Calculated substitution energy, maximum gap near the Fermi level and distance to the site's neighbours for chlorine-doped crystals

Below are the substitution energy, maximum gap near the Fermi level and distance to the site's neighbours of 10 chlorine-doped crystals. They were calculated with VASP 6.6.1, using PBEsol.

```
crystal,crystal structure,defect,substitution energy (eV),max. gap near the Fermi level (eV),mean distance to neighbours (Å)
BAs,zinc blende,"Cl-doped, cell of 54 atoms",3.9,0.3,2.3056
TiSn3Se2S6,Cm,"Cl-doped, cell of 24 atoms",-1.3,0.4,2.7089
MnSe,R-3m,"Cl-doped, cell of 28 atoms",0.1,0.5,2.8045
CdS,zinc blende,"Cl-doped, cell of 32 atoms",0.4,1.0,2.7579
NbNO,P2_1/c,"Cl-doped, cell of 24 atoms",4.4,1.5,2.3802
Mg4Te3Se,P-4m2,"Cl-doped, cell of 32 atoms",1.0,1.9,2.6702
LiBO2,P2_1/c,"Cl-doped, cell of 32 atoms",4.8,2.4,1.8981
MgZnS2,P-4m2,"Cl-doped, +1.5% biaxial strain in the (001) plane, cell of 32 atoms",1.4,2.4,2.6248
Si2SnO6,C2,"Cl-doped, cell of 36 atoms",4.5,2.5,2.2486
AlF3,R-3c,"Cl-doped, cell of 32 atoms",3.8,6.0,2.1883
```

At 2.8045 Å, Cl-doped MnSe showed the largest distance to the site's neighbours of the table. Cl-doped LiBO2 showed the smallest distance to the site's neighbours, at 1.8981 Å. As a tendency, the distance to the site's neighbours was smaller for crystals with a higher substitution energy. Cl-doped NbNO was an exception when compared with Cl-doped AlF3. Its substitution energy was higher, 4.4 eV against 3.8 eV, and yet its distance to the site's neighbours was larger, 2.3802 Å against 2.1883 Å. The mean distance to the site's neighbours was 2.1756 Å for the 3 crystals that contain oxygen, and 2.5800 Å for the rest. All defects were treated as neutral. Their energies referred to atoms exchanged with the pure elements.